This table gives the minimum optical phonon frequency, mean nearest-neighbour distance and shear modulus of 14 crystals that contain aluminium. The values come from LDA calculations run in Quantum ESPRESSO.

| crystal | structure | min. optical phonon at Γ (cm⁻¹) | mean nearest-neighbour distance (Å) | shear modulus (GPa) |
|---|---|---|---|---|
| NbAlO4 | C2/c | 172 | 1.842 | 110.2 |
| ScAlO3 | R3c | 245 | 1.897 | 108.0 |
| ScAlGa2N4 | Cmmm | 145 | 2.062 | 160.7 |
| Al4P3N | P-43m | 149 | 2.102 | 57.5 |
| AlB2SbP2 | P3m1 | 94 | 2.105 | 77.9 |
| Y2ScAlN4 | Cmmm | -224 | 2.204 | 125.9 |
| Al3AsP2 | I-4m2 | 103 | 2.372 | 45.3 |
| Al3As2P | Imm2 | 93 | 2.383 | 43.3 |
| Al3As2P | I-4m2 | 90 | 2.402 | 43.3 |
| Al2InAs3 | I-4m2 | 62 | 2.471 | 36.1 |
| Al2SbAs | R3m | 57 | 2.496 | 34.7 |
| Al2Ru | Fddd | 135 | 2.546 | 114.8 |
| Al2InSb3 | I-4m2 | 46 | 2.670 | 27.4 |
| Sc3AlPb | Pm-3m | 17 | 2.700 | 32.0 |

Among these crystals, the minimum optical phonon frequency is highest for ScAlO3 (245 cm⁻¹). It is lowest for Y2ScAlN4 (-224 cm⁻¹). As a rule, a higher minimum optical phonon frequency comes with a smaller mean nearest-neighbour distance. The trend is clear but not strict. Al2Ru and Y2ScAlN4 form an exception. The minimum optical phonon frequency of Al2Ru is 135 cm⁻¹, against -224 cm⁻¹ for Y2ScAlN4. The mean nearest-neighbour distance of Al2Ru is 2.546 Å, which is larger than the 2.204 Å of Y2ScAlN4. The phonon frequencies below follow the usual convention for imaginary modes. A negative value marks an imaginary frequency. It means the structure, in this form, is not stable.